The table below lists the densities of states near the Fermi level of 12 crystals of space group Amm2 that contain iridium, calculated with r2SCAN in VASP. The crystal structures were relaxed beforehand with PBEsol. Note on the mean atomic mass: it follows from the composition and is not an output of the calculations.

| crystal | mean atomic mass (u) | DOS within 0.2 eV of the Fermi level (states/eV per atom) |
|---|---|---|
| TaCo4Ir2W | 123.12 | 0.383 |
| TaCo3Ir3Mo | 128.79 | 0.682 |
| IrMoO5 | 52.60 | 0.242 |
| Ti2Co5Ir | 72.83 | 1.037 |
| Nb2Co5Ir | 84.09 | 0.790 |
| NbCo4Ir2W | 112.11 | 0.397 |
| Co5IrW2 | 106.82 | 0.528 |
| PdIr5SiGe2 | 137.87 | 0.860 |
| NiIrSi | 93.00 | 0.666 |
| IrWO5 | 65.15 | 0.236 |
| Ta2Co5Ir | 106.10 | 0.770 |
| PdPt3Ir2Si3 | 128.93 | 0.393 |

The mean atomic mass does not appear to follow the density of states near the Fermi level in any consistent way here. The mean density of states near the Fermi level is 0.386 states/eV per atom among the 4 crystals that contain tungsten and 0.680 states/eV per atom among the rest. Of the crystals listed, Ti2Co5Ir has the highest density of states near the Fermi level (1.037 states/eV per atom) and IrWO5 the lowest (0.236 states/eV per atom).